## Summary of net spin moments per atom for crystals of space group Cm that contain oxygen

For 10 crystals of space group Cm that contain oxygen, the net spin moments per atom were calculated in the unnamed plane-wave code with r2SCAN, and the table collects the results. Structural relaxation had been done separately, with PBEsol. The mean atomic mass was derived from the formula rather than computed.

<table>
<tr><th>crystal</th><th>net moment per atom (μB)</th><th>mean atomic mass (u)</th></tr>
<tr><td>Ti3VO8</td><td>0.08</td><td>26.88</td></tr>
<tr><td>TiTaV2O8</td><td>0.25</td><td>38.22</td></tr>
<tr><td>Ti2VWO8</td><td>0.20</td><td>38.21</td></tr>
<tr><td>GdAl2GaO6</td><td>0.70</td><td>37.69</td></tr>
<tr><td>ZnCuSi2O6</td><td>0.10</td><td>28.11</td></tr>
<tr><td>VMn2PO7</td><td>0.91</td><td>27.62</td></tr>
<tr><td>TiVW2O8</td><td>0.11</td><td>49.54</td></tr>
<tr><td>TiNb2VO8</td><td>0.17</td><td>34.38</td></tr>
<tr><td>CuSiO3</td><td>0.20</td><td>27.93</td></tr>
<tr><td>HfTiV2O8</td><td>0.17</td><td>38.02</td></tr>
</table>

- VMn2PO7 had the largest net spin moment per atom, 0.91 μB, and Ti3VO8 the smallest, 0.08 μB.
- Across the table, the net spin moment per atom gave no clear indication of the mean atomic mass.
- Taken as a group, the 6 crystals that contain titanium averaged 0.16 μB in net spin moment per atom, the remaining ones 0.48 μB.